The 10 crystals of space group P-3m1 below are listed with their elastic constant C11, mean nearest-neighbour distance and elastic constant C13, computed by PET-OMat-S in UPET.

```
crystal      C11 (GPa)  mean nearest-neighbour distance (Å)  C13 (GPa)
BaSrIn4Bi4       54.08                                3.062         18
Ba2MgS3          65.05                                2.982         32
Zn2Al3           73.80                                2.624         50
LiAg2            98.08                                2.766         32
CoCuSn2         134.98                                2.584         65
Al3Co2          232.52                                2.428         75
NiWP2           280.34                                2.346        135
Mn3Al2Co6Sb     344.61                                2.455        105
Zr4Nb2C3N3      445.49                                2.281        158
NiIr            455.61                                2.538        164
```

Extremes of elastic constant C13: maximum 164 GPa (NiIr), minimum 18 GPa (BaSrIn4Bi4). The table shows a broad positive relation between elastic constant C11 and elastic constant C13: a higher elastic constant C11 usually accompanies a higher elastic constant C13. An exception is LiAg2: its elastic constant C11 is higher than that of Zn2Al3 (98.08 GPa against 73.80 GPa), yet its elastic constant C13 is lower (32 GPa against 50 GPa).